## Bulk modulus and shear modulus of crystals of space group P-4m2

Below are 10 crystals of space group P-4m2. For each, the table gives bulk modulus and shear modulus as calculated with AM05 in SIESTA.

```
crystal	bulk modulus (GPa)	shear modulus (GPa)
KMgScN2	50	23
YGaN2	131	32
GaAlAs2	70	42
Si3Ge	84	58
Cd2SeS	61	17
Si3Sn	74	47
Mg2SeS	52	19
Rb3K3Ag2O2	18	11
GaAlSb2	52	31
Al4AsP3	80	45
```

The shear modulus follows the bulk modulus in most cases. A higher bulk modulus tends to mean a higher shear modulus. Compare YGaN2 with Si3Sn. YGaN2 has the higher bulk modulus (131 GPa against 74 GPa), but its shear modulus is lower (32 GPa against 47 GPa). A further case runs against the trend. Cd2SeS has a higher bulk modulus than KMgScN2 (61 GPa and 50 GPa). Even so, the shear modulus of Cd2SeS is lower than that of KMgScN2 (17 GPa and 23 GPa). The shear modulus of Si3Ge is 58 GPa, the highest here. The shear modulus of Rb3K3Ag2O2 is 11 GPa, the lowest here.